**The density of states near the Fermi level and work function of films with (110) faces**

Here are 16 films with (110) faces with their density of states near the Fermi level and work function. None of these numbers were measured. They come from PBEsol calculations run in VASP 6.6.1. Before these calculations, the structures had been relaxed with PBE.

```
crystal        crystal structure    film  DOS within 0.2 eV of the Fermi level (states/eV per atom)  work function (eV)
TaWMo2(110)              Heusler   4.5 Å                                                       0.97                 4.5
Li2AgSn(110)               F-43m   9.3 Å                                                       0.40                 4.2
Ni2PdPt(110)                Pmmm   8.7 Å                                                       1.69                 5.3
BeFeNi2(110)              P4/mmm   7.2 Å                                                       0.78                 4.9
WSi2(110)                 I4/mmm   9.1 Å                                                       0.53                 4.4
Na2CdPb(110)               F-43m   8.0 Å                                                       0.47                 3.1
LiInCdNi(110)              F-43m   6.8 Å                                                       0.50                 4.1
CoSi(110)              CsCl type  17.7 Å                                                       0.72                 4.9
Ta(110)                      bcc  14.1 Å                                                       1.32                 4.8
TaVC2(110)                P4/mmm   4.4 Å                                                       0.50                 3.7
CoNiMo2(110)                Pmmm   8.6 Å                                                       1.04                 5.0
Cu(110)                      fcc   3.9 Å                                                       0.34                 4.5
NiCuIrRu(110)               Pmm2   4.4 Å                                                       1.40                 5.1
NiSi2(110)              fluorite   5.8 Å                                                       0.50                 5.0
PdIr(110)                 P4/mmm   5.8 Å                                                       1.70                 5.3
MgCd(110)                   Pmma   6.9 Å                                                       0.42                 3.9
```

At the top for density of states near the Fermi level stands PdIr(110), with 1.70 states/eV per atom. At the bottom stands Cu(110), with 0.34 states/eV per atom. There is a clear trend. A larger work function tends to come with a higher density of states near the Fermi level. A few crystals may break it. Not every crystal fits. Cu(110) has a larger work function than TaVC2(110), 4.5 eV against 3.7 eV. Yet its density of states near the Fermi level is lower, 0.34 states/eV per atom against 0.50 states/eV per atom. A further case involves NiSi2(110) and TaWMo2(110). With a work function of 5.0 eV, NiSi2(110) is ahead of TaWMo2(110), which has 4.5 eV. But the density of states near the Fermi level of NiSi2(110) comes to 0.50 states/eV per atom, and that of TaWMo2(110) to 0.97 states/eV per atom. So the density of states near the Fermi level of NiSi2(110) is lower. The 3 crystals that contain cadmium have a mean density of states near the Fermi level of 0.46 states/eV per atom. The others average 0.91 states/eV per atom.